## Data brief on crystals that contain gold: minimum direct gaps

For 10 crystals that contain gold, I give the minimum direct gaps below. These are calculated values, obtained with HSE06@PBE as implemented in GPAW 26.7.0. Before these calculations, all structures were relaxed with PBE+D3(BJ). I took the mean atomic mass from the formula, not from the calculations.

| crystal | structure | mean atomic mass (u) | minimum direct gap (eV) |
|---|---|---|---|
| AlAuSe2 | Pmn2_1 | 95.5 | 1.0 |
| AuBiBr4 | Cmmm | 120.9 | 1.4 |
| Au2WS4 | P-42m | 100.9 | 1.7 |
| AuBiCl4 | Cmmm | 91.3 | 1.9 |
| Au2BrCl | I4_1md | 127.3 | 2.2 |
| LiAuICl | Pmm2 | 91.6 | 2.2 |
| NaAuICl | Pmm2 | 95.6 | 2.2 |
| AuBr | I4_1/amd | 138.4 | 2.3 |
| AuBr | P4_2/ncm | 138.4 | 2.4 |
| LiAgAu2Cl8 | P-1 | 66.0 | 2.5 |

There is no evident trend connecting the minimum direct gap with the mean atomic mass in these data. Of all entries, LiAgAu2Cl8 shows the largest minimum direct gap, 2.5 eV. At the other end is AlAuSe2, with 1.0 eV.